**Crystals of two elements: formation energy, elastic constant C44 and Young's modulus**

This table records the formation energy, elastic constant C44 and Young's modulus obtained for 11 crystals of two elements. All values were calculated with PET-OMat-S in UPET.

```
crystal	formation energy (eV/atom)	C44 (GPa)	Young's modulus (GPa)
NbMo2 (cubic Laves)	0.12	39.8	97.9
TiB2 (P6/mmm)	-1.04	246.5	556.4
CuCl (wurtzite)	-0.52	10.1	30.1
Fe2Te3 (P-31c)	-0.06	44.2	98.8
NbW (CsCl type)	-0.01	43.8	155.4
Cu7Rh (Fm-3m)	0.00	85.0	142.4
Cd2Pt (antifluorite)	-0.23	12.3	32.5
ZrRu (CsCl type)	-0.65	60.9	211.1
RuGe (CsCl type)	-0.21	40.7	179.9
CoRu4 (P-3m1)	0.05	134.2	391.4
Co3Ag (P-6m2)	0.25	41.4	148.6
```

In these results, Young's modulus and formation energy did not appear to be related in any clear way. The highest formation energy was found for Co3Ag, at 0.25 eV/atom. The lowest formation energy belonged to TiB2, at -1.04 eV/atom.